## Calculated surface energy, mean nearest-neighbour distance, band gap and electron affinity of films that contain tantalum

Below are 9 films that contain tantalum. The surface energy, mean nearest-neighbour distance, band gap and electron affinity in the table come from PBEsol calculations run in the unnamed plane-wave code.

\begin{tabular}{lrrrrrr}
\hline
crystal & crystal structure & film & surface energy (J/m²) & mean nearest-neighbour distance (Å) & band gap (eV) & electron affinity (eV) \\
\hline
ScHfTaO6(100) & P4\_2nm & 7.2 Å & 1.264 & 1.9499 & 3.335 & 4.309 \\
LaTaO4(100) & I-4m2 & 4.0 Å & 0.483 & 1.9673 & 4.146 & 2.474 \\
TaGaO4(110) & I4\_1/amd & 6.8 Å & 0.980 & 1.8781 & 3.122 & 4.484 \\
ScZrTaO6(100) & P4\_2nm & 7.2 Å & 1.208 & 1.9543 & 3.339 & 4.271 \\
MgTaNbO6(100) & P-42\_1m & 7.1 Å & 1.088 & 1.9060 & 2.796 & 5.135 \\
ScTaO4(100) & Cmmm & 13.3 Å & 1.792 & 1.9164 & 0.944 & 5.818 \\
Sr2TaGaO6(100) & I4/m & 5.5 Å & 1.047 & 1.9826 & 3.444 & 1.590 \\
TaAgS3(110) & Cmcm & 9.7 Å & 0.903 & 2.4270 & 0.216 & 5.166 \\
TaBO4(110) & I4\_1/amd & 13.2 Å & 1.692 & 1.5686 & 3.369 & 4.660 \\
\hline
\end{tabular}

There is a tendency for the band gap to be smaller where the electron affinity is larger. An exception to this is TaBO4(110) compared with ScHfTaO6(100). Its electron affinity is larger (4.660 eV against 4.309 eV), and still its band gap (3.369 eV) is larger than that of ScHfTaO6(100) (3.335 eV). MgTaNbO6(100) and TaAgS3(110) have nearly the same electron affinity (5.135 eV and 5.166 eV), but clearly different band gaps: 2.796 eV and 0.216 eV.